# Crystals of space group P-43m that contain selenium and their lattice parameter a, elastic constant C12 and transverse speed of sound

Each row is one of 10 crystals of space group P-43m that contain selenium. The columns give the lattice parameter a, elastic constant C12 and transverse speed of sound. These were calculated in UPET with PET-OMat-S.

<table>
<tr><th>crystal</th><th>a (Å)</th><th>C12 (GPa)</th><th>transverse speed of sound (km/s)</th></tr>
<tr><td>Mg4TeSe3</td><td>6.1254</td><td>36</td><td>2.1</td></tr>
<tr><td>Be4SeS3</td><td>4.9526</td><td>58</td><td>4.6</td></tr>
<tr><td>ZnBe3Se4</td><td>5.3240</td><td>47</td><td>3.1</td></tr>
<tr><td>Hg4SeS3</td><td>6.0671</td><td>41</td><td>1.6</td></tr>
<tr><td>ZnHg3Se4</td><td>6.1359</td><td>39</td><td>1.5</td></tr>
<tr><td>Cd4SeS3</td><td>6.0038</td><td>44</td><td>1.9</td></tr>
<tr><td>Zn4TeSe3</td><td>5.8547</td><td>41</td><td>2.2</td></tr>
<tr><td>Zn4SeS3</td><td>5.5197</td><td>52</td><td>2.7</td></tr>
<tr><td>Mg3ZnSe4</td><td>5.9351</td><td>39</td><td>2.3</td></tr>
<tr><td>ZnCd3Se4</td><td>6.0894</td><td>39</td><td>1.8</td></tr>
</table>

- The transverse speed of sound and the lattice parameter a tend to move in opposite directions. A higher transverse speed of sound mostly goes with a smaller lattice parameter a.
- Compare Mg4TeSe3 and Hg4SeS3. Mg4TeSe3 has a higher transverse speed of sound, 2.1 km/s against 1.6 km/s. Yet its lattice parameter a is larger, 6.1254 Å against 6.0671 Å.
- Consider Zn4SeS3 2.7 km/s, Cd4SeS3 1.9 km/s, Hg4SeS3 1.6 km/s. One element goes down a group from each crystal to the next. The transverse speed of sound falls every time.
- The largest value of the transverse speed of sound is 4.6 km/s, for Be4SeS3. The smallest is 1.5 km/s, for ZnHg3Se4.